Notes on formation energies in crystals that contain silver

Calculated formation energies for 9 crystals that contain silver (r2SCAN, GPAW). The mean atomic mass needs no calculation beyond the formula.

| crystal | mean atomic mass (u) | formation energy (eV/atom) |
|---|---|---|
| BaAg2GeSeS3 (Cm) | 75.11 | -0.9130 |
| Ag2HgGeTe3Se (Aem2) | 118.84 | -0.1594 |
| CuAgHgGeS4 (Ama2) | 71.61 | -0.2478 |
| CoAg3 (Cu3Au type) | 95.64 | 0.2728 |
| BeAg2PbSe4 (I-4) | 93.48 | -0.3698 |
| CuAgAu4Sn6 (P3m1) | 139.30 | -0.0830 |
| GaAgRe2 (P4/mmm) | 137.50 | 0.6895 |
| Ag3PS3 (R3c) | 64.39 | -0.1749 |
| RbCuAgBr4 (P4/nmm) | 82.36 | -0.8445 |

Of all entries, GaAgRe2 shows the highest formation energy (0.6895 eV/atom) and BaAg2GeSeS3 the lowest (-0.9130 eV/atom). Most crystals with a higher mean atomic mass have a higher formation energy too, but the trend is not strict. Compare RbCuAgBr4 with Ag3PS3: RbCuAgBr4 has the higher mean atomic mass (82.36 u against 64.39 u) but the lower formation energy (-0.8445 eV/atom against -0.1749 eV/atom). Similar mean atomic mass, different formation energy: CuAgAu4Sn6 has 139.30 u and -0.0830 eV/atom, GaAgRe2 has 137.50 u and 0.6895 eV/atom.